Calculated formation energy and band gap for crystals that contain magnesium

This table holds the formation energy and band gap of 14 crystals that contain magnesium, calculated with r2SCAN in GPAW.

| crystal | formation energy (eV/atom) | band gap (eV) |
|---|---|---|
| Mg3CoF8 (C2/m) | -3.4139 | 1.85 |
| Mg5ZnO6 (C2/m) | -2.7245 | 4.47 |
| Mg6WTeO12 (R-3) | -2.5640 | 3.92 |
| Cs3Mg3Br5Cl4 (P-1) | -2.1282 | 4.96 |
| K2MgC2O6 (R-3m) | -2.0726 | 4.88 |
| MgCd3O4 (Pmmm) | -1.6055 | 0.41 |
| MgAl4CdS8 (F-43m) | -1.2803 | 2.97 |
| MgCdCu2O4 (Pm) | -1.1979 | 0.00 |
| Mg3Al2N4 (C2/c) | -1.1238 | 3.54 |
| MgCu3O4 (P3m1) | -1.0426 | 0.00 |
| Mg7HgTe8 (Pm) | -0.9515 | 1.82 |
| MgBe2P2 (P-3m1) | -0.5830 | 1.09 |
| MgHgBi (P4/nmm) | -0.1014 | 0.00 |
| MgSb2C2 (P-3m1) | 0.5478 | 0.33 |

Sorting by band gap roughly reverses the order by formation energy, since larger band gaps tend to come with lower formation energies. I note K2MgC2O6 against Mg3CoF8 as an exception: the band gap is 4.88 eV vs. 1.85 eV, so the band gap of K2MgC2O6 is larger, while its formation energy, -2.0726 eV/atom, is higher than the -3.4139 eV/atom I get for Mg3CoF8.

I see the same break in the pattern for MgBe2P2 compared with MgCdCu2O4. MgBe2P2 has a larger band gap, 1.09 eV to 0.00 eV, while its formation energy (-0.5830 eV/atom) is higher than that of MgCdCu2O4 (-1.1979 eV/atom). The formation energy ranges from -3.4139 eV/atom for Mg3CoF8 to 0.5478 eV/atom for MgSb2C2.